Below you'll find 14 point defects in crystals that contain gallium with their density of states near the Fermi level and defect formation energy. These are calculated values. The method was PBEsol, run in GPAW.

\begin{tabular}{lrrrr}
\hline
crystal & crystal structure & defect & DOS within 0.4 eV of the Fermi level (states/eV per atom) & defect formation energy (eV) \\
\hline
GaRu3 & P6\_3/mmc & Ru-on-Ga antisite, cell of 24 atoms & 1.223 & -0.50 \\
YGa2 & P6/mmm & Y vacancy, cell of 23 atoms & 0.491 & 3.81 \\
AlGaMo6 & Pm-3 & Mo-on-Al antisite, cell of 32 atoms & 0.538 & 1.85 \\
GaInSe2 & P4/mmm & Ga-on-In antisite, cell of 32 atoms & 0.391 & 0.05 \\
CaGaGe & P6\_3/mmc & Ge-on-Ga antisite, cell of 36 atoms & 0.234 & 0.44 \\
GaMo3 & Pm-3n & Ga-on-Mo antisite, cell of 32 atoms & 0.518 & 1.07 \\
SrAl2Ga2 & Imm2 & Sr-on-Al antisite (5-fold site), cell of 25 atoms & 0.264 & 1.91 \\
LiGaAg2 & Heusler & Li-on-Ga antisite, cell of 32 atoms & 0.267 & 0.22 \\
Ga13C2 & R-3m & C vacancy, cell of 29 atoms & 0.283 & 0.98 \\
GaMo2C & P6\_3/mmc & Ga-on-Mo antisite, cell of 32 atoms & 0.576 & 2.09 \\
AlGa7Au4 & Amm2 & Au vacancy (next to 2 Al and 6 Ga), cell of 23 atoms & 0.334 & 1.83 \\
GaIn2Sb3 & P3m1 & Sb-on-In antisite (site 1 of 2), cell of 24 atoms & 0.171 & 1.41 \\
Ga2Rh5As & Pbam & Rh-on-Ga antisite, cell of 32 atoms & 0.730 & 2.71 \\
Hf3Ti2Ga3 & P6\_3/mcm & Ga-on-Hf antisite, cell of 32 atoms & 0.827 & 0.70 \\
\hline
\end{tabular}

The Y vacancy in YGa2 has the highest defect formation energy in the table, at 3.81 eV. The Ru-on-Ga antisite in GaRu3 has the lowest, at -0.50 eV. In this set, the density of states near the Fermi level doesn't follow the defect formation energy in any clear direction. All defects here are neutral, and the energies assume atoms are exchanged with the pure elements.